For 8 point defects in crystals that contain selenium, the defect formation energy, maximum shift of a host atom and outward shift of the neighbours were calculated with PBE using the unnamed code. The values are given below.

```
crystal        crystal structure                                               defect  defect formation energy (eV)  max. shift of a host atom (Å)  mean outward shift of neighbours (Å)
Li2Se               antifluorite                         Se vacancy, cell of 47 atoms                         4.512                           0.02                                   0.0
EuY2Se4                    I-42d                         Se vacancy, cell of 27 atoms                         3.609                           0.23                                   0.0
NaLaSeO                      R3m                         Se vacancy, cell of 27 atoms                         3.520                           0.49                                  −0.2
ZnCd3Se2S2                    Cm  Cd vacancy (next to 2 S and 2 Se), cell of 31 atoms                         3.482                           0.20                                  −0.1
Nb2Se3                    P2_1/m           Se vacancy (5-fold site), cell of 29 atoms                         3.098                           0.19                                   0.1
Zn3Cd3TeSe3S2               P31m                         Cd vacancy, cell of 35 atoms                         3.030                           0.41                                  −0.2
ZnHgSiSe4                    I-4                         Hg vacancy, cell of 34 atoms                         2.214                           0.33                                  −0.3
Cu6SeS5                     P3m1           Cu vacancy (site 1 of 6), cell of 35 atoms                         0.419                           0.12                                  −0.1
```

In terms of maximum shift of a host atom, the Se vacancy in NaLaSeO comes out on top with 0.49 Å, and the Se vacancy in Li2Se at the bottom with 0.02 Å. Where a crystal has a larger maximum shift of a host atom than another, its outward shift of the neighbours is in most cases smaller. A counterexample is given by the Se vacancy in EuY2Se4 and the Cu vacancy in Cu6SeS5. Although the Se vacancy in EuY2Se4 has the larger maximum shift of a host atom (0.23 Å against 0.12 Å), a larger outward shift of the neighbours is obtained for it (0.0 Å against −0.1 Å).